### A table of density, band gap, formation energy and volume per atom for crystals of three elements

We report the density, band gap, formation energy and volume per atom of 10 crystals of three elements, calculated at the r2SCAN level with GPAW 26.7.0.

| crystal | structure | density (g/cm³) | band gap (eV) | formation energy (eV/atom) | volume per atom (Å³) |
|---|---|---|---|---|---|
| Si2GeC5 | Cm | 4.1 | 1.5 | 0.25 | 9.535 |
| VCrO3 | R3c | 5.0 | 0.5 | -2.48 | 10.007 |
| TiAlCo4 | F-43m | 7.4 | 0.0 | -0.14 | 11.684 |
| Cu2AgSn | P-6m2 | 8.2 | 0.0 | 0.21 | 17.810 |
| In2Ag3Sn | P4/mmm | 8.9 | 0.0 | 0.06 | 20.823 |
| CsSnF3 | cubic perovskite | 4.8 | 1.7 | -2.58 | 21.278 |
| Ga2TeS | P4/mmm | 5.7 | 0.0 | -0.28 | 21.606 |
| MgScGa | half-Heusler | 3.4 | 0.2 | -0.35 | 22.459 |
| K2MgCl4 | I4/mmm | 2.1 | 5.7 | -2.22 | 27.071 |
| BaLiSb | P-6m2 | 4.6 | 1.0 | -1.09 | 32.332 |

As a general tendency, the band gap is smaller in crystals whose density is higher. Compare CsSnF3 and MgScGa: the density is higher for CsSnF3 (4.8 g/cm³ against 3.4 g/cm³), while the band gap of CsSnF3 is larger (1.7 eV against 0.2 eV).